Below are 14 point defects in crystals that contain antimony. Their distance to the site's neighbours and change in volume per atom come from rev-vdW-DF2 calculations carried out in Quantum ESPRESSO.

| crystal | crystal structure | defect | mean distance to neighbours (Å) | change in volume (%) |
|---|---|---|---|---|
| GeSb2Se4 | R3m | 6.25% I | 3.210 | 2.45 |
| GaGe2SbTe5 | P3m1 | 25% In | 3.026 | 1.49 |
| GeSb2Te4 | R3m | Si-doped, cell of 28 atoms | 2.981 | -2.00 |
| Sn2Sb2Te5 | R3m | 25% Mg | 2.976 | -2.92 |
| GeBiSbS4 | R3m | Pb-doped, cell of 28 atoms | 2.917 | 0.55 |
| GeSnSb4Te8 | R-3m | 12.5% As | 2.897 | -4.54 |
| InGe2SbTe5 | P3m1 | 5% Bi | 2.873 | -0.30 |
| GeBiSbTe4 | R3m | Ga-doped, cell of 28 atoms | 2.858 | -0.50 |
| Sb4Te5Se | R3m | 20% As | 2.796 | -5.87 |
| BSbN2 | P3m1 | 6.25% Se | 2.780 | 5.53 |
| SbSI | Pnma | Sn-doped, cell of 24 atoms | 2.680 | 0.29 |
| ScGe2SbSe5 | P3m1 | 5% Cl | 2.666 | 0.57 |
| SbI3 | R-3 | Se-doped, cell of 32 atoms | 2.642 | -1.90 |
| ZrWSb2Cl2 | P-6m2 | 25% Se | 2.609 | 1.56 |

The largest distance to the site's neighbours belongs to GeSb2Se4 with 6.25% I, at 3.210 Å. The smallest belongs to ZrWSb2Cl2 with 25% Se, at 2.609 Å. The distance to the site's neighbours does not follow the change in volume per atom in any clear way here. Of the crystals listed, 8 contain germanium. Their mean distance to the site's neighbours is 2.929 Å, compared with 2.747 Å for the others.